For 8 titanium vacancies, the density of states near the Fermi level, maximum shift of a host atom and outward shift of the neighbours were calculated with r2SCAN using VASP, and the results are collected in the table.

| crystal | crystal structure | defect | DOS within 0.4 eV of the Fermi level (states/eV per atom) | max. shift of a host atom (Å) | mean outward shift of neighbours (Å) |
|---|---|---|---|---|---|
| Ti2Ga2PtRh | P-6m2 | Ti vacancy, cell of 35 atoms | 0.63 | 0.20 | -0.039 |
| HfTi7Si8 | Fmmm | Ti vacancy (site 2 of 4), cell of 31 atoms | 0.56 | 0.20 | -0.057 |
| TiRu | CsCl type | Ti vacancy, cell of 31 atoms | 0.34 | 0.08 | 0.028 |
| TiTa3Al2C2 | P3m1 | Ti vacancy, cell of 31 atoms | 0.30 | 0.07 | 0.072 |
| TiTaSi4 | F222 | Ti vacancy, cell of 35 atoms | 0.29 | 0.15 | -0.029 |
| TiTa2NbC4 | R3m | Ti vacancy, cell of 31 atoms | 0.28 | 0.08 | 0.066 |
| HfTi3C2N2 | P4/mmm | Ti vacancy (next to 2 C and 4 N), cell of 31 atoms | 0.24 | 0.13 | 0.122 |
| HfTiB4 | P6/mmm | Ti vacancy, cell of 23 atoms | 0.16 | 0.02 | -0.003 |

- Across the table, the density of states near the Fermi level was generally higher for crystals whose maximum shift of a host atom was larger.
- The Ti vacancy in HfTi3C2N2 did not follow this tendency. Its maximum shift of a host atom was larger than that of the Ti vacancy in TiTa3Al2C2 (0.13 Å against 0.07 Å), yet its density of states near the Fermi level was lower, at 0.24 states/eV per atom against 0.30 states/eV per atom.
- Likewise, the Ti vacancy in TiRu had a density of states near the Fermi level of 0.34 states/eV per atom while the Ti vacancy in TiTaSi4 had one of 0.29 states/eV per atom, which was lower, even though the Ti vacancy in TiTaSi4 had the larger maximum shift of a host atom (0.15 Å against 0.08 Å).
- Of the crystals in the table, the Ti vacancy in Ti2Ga2PtRh had the highest density of states near the Fermi level, at 0.63 states/eV per atom, and the Ti vacancy in HfTiB4 the lowest density of states near the Fermi level, at 0.16 states/eV per atom.